**Computed degree of spin polarisation near the Fermi level and density of states near the Fermi level for crystals that contain copper**

The 15 crystals that contain copper in the table below were treated with r2SCAN in VASP 6.6.1, and their calculated degree of spin polarisation near the Fermi level and density of states near the Fermi level are listed. Structural relaxation had been performed separately, using PBEsol, before the properties were calculated.

```
crystal    structure  degree of spin polarisation (%)  DOS within 0.2 eV of the Fermi level (states/eV per atom)
Fe2Cu2AsP       P4mm                             12.1                                                        0.7
Co5CuAg2        P3m1                             53.9                                                        0.6
CsCoCuS2       I-4m2                             99.7                                                        0.6
Ni3Cu           Cmmm                             68.1                                                        1.0
Co2Cu         I4/mcm                             68.6                                                        0.9
Co2CuAg3        P2/m                             61.0                                                        0.7
NaVCuN2        P-4m2                             90.7                                                        0.2
CoNiCu          Imm2                             70.1                                                        0.9
CoCu2      CdI2 type                             50.5                                                        0.5
KVCuN2         P-4m2                             96.4                                                        0.3
AlCo2Cu2        Imm2                             48.9                                                        0.6
Co5Ni2Cu        P3m1                             65.0                                                        0.8
Fe2CoCuB4       Imm2                             21.2                                                        0.4
GaCoCu2      Heusler                             64.2                                                        0.9
NiCuPt          P3m1                             59.9                                                        0.8
```

Within this set, the density of states near the Fermi level does not vary with the degree of spin polarisation near the Fermi level in any systematic way. Of the crystals considered, CsCoCuS2 has the highest degree of spin polarisation near the Fermi level, at 99.7 %, whereas Fe2Cu2AsP, at 12.1 %, has the lowest.

These calculations cannot establish whether every crystal considered here can actually be synthesised. Some are known only as hypothetical structures.